**Work function, density of states near the Fermi level and mean nearest-neighbour distance of films with (100) faces that contain iridium**

The table below lists the work function, density of states near the Fermi level and mean nearest-neighbour distance of 14 films with (100) faces that contain iridium, all calculated with r2SCAN in the unnamed plane-wave code.

```
crystal,crystal structure,film,work function (eV),DOS within 0.2 eV of the Fermi level (states/eV per atom),mean nearest-neighbour distance (Å)
Rh5Ir(100),–,"13 Å, Rh at the surface",5.1,1.34,2.655
LaIrGe3(100),I4mm,11.2 Å,4.0,0.34,2.581
VRh5Ir3(100),–,"8 Å, Ir at the surface",4.9,1.09,2.575
Cu5Ir(100),C2/m,6.3 Å,5.1,0.60,2.537
ZnGaCuIr(100),I-4m2,9.5 Å,4.5,0.32,2.536
Al6CuIrMo(100),I4mm,8.0 Å,4.4,0.50,2.487
AlIr3Si2(100),–,"8 Å, Al at the surface",4.6,0.57,2.409
CuIr3Si2(100),–,"8 Å, Cu at the surface",4.9,0.56,2.407
Al4Cu3Ir2(100),–,"9 Å, Ir at the surface",5.0,0.47,2.371
IrSi(100),–,"8 Å, Si at the surface",5.1,0.55,2.367
Ba2IrO4(100),I4/mmm,8.0 Å,3.1,0.72,2.176
Ti3Ir3Se2O10(100),–,"10 Å, Se at the surface",6.1,0.53,2.003
Ti3Ir3S2O10(100),–,"10 Å, S at the surface",6.4,0.55,1.990
TiIrO4(100),–,"10 Å, O at the surface",6.0,0.53,1.910
```

The density of states near the Fermi level ranges from 0.32 states/eV per atom for ZnGaCuIr(100) up to 1.34 states/eV per atom for Rh5Ir(100). In this table the density of states near the Fermi level and the mean nearest-neighbour distance show no clear relation to each other.